### Bulk modulus, maximum zone-centre phonon frequency without LO shift and mean nearest-neighbour distance of crystals that contain carbon

Here we look at 11 crystals that contain carbon. Their bulk modulus, maximum zone-centre phonon frequency without LO shift and mean nearest-neighbour distance, given in the table, come from calculations with PBEsol carried out in the unnamed code.

```
crystal             bulk modulus (GPa)  max. phonon at Γ, no LO shift (cm⁻¹)  mean nearest-neighbour distance (Å)
NbSi3C4 (P3m1)                     212                                835.14                                 1.92
TiNb2CN2 (Amm2)                    293                                606.63                                 2.19
TaMo3CN3 (P3m1)                    259                                762.32                                 1.95
TaNb3CN3 (P3m1)                    238                                690.11                                 1.99
Nb2VCN2 (Amm2)                     318                                615.58                                 2.15
ScIn3C3 (P6_3/mmc)                 125                                641.01                                 2.26
TaNb2CN2 (Amm2)                    327                                638.47                                 2.22
ScGa3C3 (P6_3/mmc)                 165                                694.11                                 2.08
ScTl3C3 (P6_3/mmc)                  93                                532.60                                 2.33
ZrTi2C (Cmmm)                      131                                644.68                                 2.14
Ti3TaCN3 (P-6m2)                   246                                662.74                                 2.05
```

The mean nearest-neighbour distance and the maximum zone-centre phonon frequency without LO shift tend to move in opposite directions: where the mean nearest-neighbour distance is larger, the maximum zone-centre phonon frequency without LO shift is usually lower. One exception is ScIn3C3 compared with TiNb2CN2. Its mean nearest-neighbour distance of 2.26 Å exceeds the 2.19 Å of TiNb2CN2, while its maximum zone-centre phonon frequency without LO shift of 641.01 cm⁻¹ is higher than the 606.63 cm⁻¹ of TiNb2CN2. The mean nearest-neighbour distance is largest for ScTl3C3, at 2.33 Å, and smallest for NbSi3C4, at 1.92 Å. Consider ScGa3C3 2.08 Å, ScIn3C3 2.26 Å, ScTl3C3 2.33 Å. Here one element moves down its group while the rest stays the same, and the mean nearest-neighbour distance grows with every step. Whether every crystal in the list can be made is not something these calculations reveal, and some of them exist only on paper.